Band gap, ionisation energy and electron affinity calculated for films that contain silicon

The table below lists the band gap, ionisation energy and electron affinity of 9 films that contain silicon, all calculated with PBE in GPAW. The crystal structures had been relaxed beforehand with another method, LDA.

\begin{tabular}{lrrrrr}
\hline
crystal & crystal structure & film & band gap (eV) & ionisation energy (eV) & electron affinity (eV) \\
\hline
Si3GeSnC3(11-20) & P3m1 & 6.7 Å & 0.4 & 4.44 & 4.063 \\
SiSn(100) & Pmma & 16.6 Å, H-capped & 0.6 & 4.39 & 3.752 \\
Si15As2N18(0001) & – & 7 Å, As at the surface & 1.2 & 5.32 & 4.096 \\
Si15P2N18(0001) & – & 7 Å, P at the surface & 1.5 & 5.80 & 4.317 \\
Si15Sb2N18(0001) & – & 7 Å, Sb at the surface & 1.6 & 5.22 & 3.643 \\
HfSiO4(010) & Cmmm & 12.9 Å & 1.7 & 7.18 & 5.490 \\
Si3N4(0001) & – & 7 Å, N at the surface & 1.9 & 5.71 & 3.790 \\
Si2N2O(010) & Cmc2\_1 & 8.2 Å & 3.2 & 6.26 & 3.053 \\
SiO2(001) & P4\_12\_12 & 10.3 Å & 3.9 & 7.89 & 4.013 \\
\hline
\end{tabular}

On the whole, the band gap is larger where the ionisation energy is higher. This is a tendency, not a strict law. Exceptions exist, and Si3GeSnC3(11-20) and SiSn(100) provide one. Although Si3GeSnC3(11-20) has the higher ionisation energy of the two, 4.44 eV against 4.39 eV, its band gap of 0.4 eV is smaller than that of SiSn(100), 0.6 eV. It is useful to split the table. The 3 crystals that contain oxygen average 7.11 eV in ionisation energy, while the others average 5.15 eV. Of all the crystals in the table, SiO2(001) has the highest ionisation energy, 7.89 eV, and SiSn(100) the lowest, 4.39 eV.